**Calculated Fermi velocity, maximum atomic spin moment and degree of spin polarisation near the Fermi level of crystals of space group P4/mmm**

For 10 crystals of space group P4/mmm we give the Fermi velocity, maximum atomic spin moment and degree of spin polarisation near the Fermi level. All values were computed with PBE using GPAW. The crystal structures had previously been relaxed with PBEsol.

```
crystal  mean Fermi velocity (×10⁵ m/s)  max. spin moment of an atom (μB)  degree of spin polarisation (%)
BaMnAu2                           4.830                              3.87                            42.97
CrTlTe2                           6.580                              3.67                            25.15
LaMnGa2                           3.056                              3.06                            35.49
Zn2CrAu                           4.204                              2.95                            13.33
TaCrN2                            6.392                              2.29                             1.34
HfCrCN                            4.023                              2.17                            46.55
Co2AgIr                           3.401                              1.83                            51.13
LaMnAl2                           2.755                              1.37                            17.49
ScVCu2                            2.629                              1.20                            16.48
AlCo2Ir                           2.588                              0.26                             4.95
```

Where the Fermi velocity is higher, the maximum atomic spin moment is mostly larger too. Compare TaCrN2 with LaMnGa2: the Fermi velocity is 6.392 ×10⁵ m/s and 3.056 ×10⁵ m/s respectively, so TaCrN2 has the higher Fermi velocity, yet its maximum atomic spin moment is smaller (2.29 μB against 3.06 μB).

The mean Fermi velocity is 5.300 ×10⁵ m/s over the 4 crystals that contain chromium and 3.210 ×10⁵ m/s over the remainder. Of all the entries, CrTlTe2 has the highest Fermi velocity, at 6.580 ×10⁵ m/s. The lowest is that of AlCo2Ir, at 2.588 ×10⁵ m/s.